For 6 crystals of space group P-43m, the table lists band gaps. These are calculated values, obtained with SCAN in GPAW. I should mention that the crystal structures were relaxed beforehand with PBEsol, not with the method used here. The mean atomic mass isn't a calculated result, of course: it follows directly from the formula.

```
crystal   band gap (eV)  mean atomic mass (u)
AlGa3Sb4          0.378                  90.4
Al3GaSb4          0.600                  79.7
Zn3CdO4           0.658                  46.6
Ga4SbP3           0.681                  61.7
AlB3P4            1.214                  22.9
Ga4AsP3           1.532                  55.8
```

The band gap is largest for Ga4AsP3, at 1.532 eV, and smallest for AlGa3Sb4, at 0.378 eV. There is a general tendency for the band gap to be smaller where the mean atomic mass is higher. The trend breaks down for Ga4SbP3 and Zn3CdO4. Although Ga4SbP3 has the higher mean atomic mass of the two (61.7 u and 46.6 u), its band gap is larger than that of Zn3CdO4 (0.681 eV and 0.658 eV). Split the table into the 3 crystals that contain phosphorus and the rest, and the mean band gap is 1.142 eV in the first group and 0.545 eV in the second.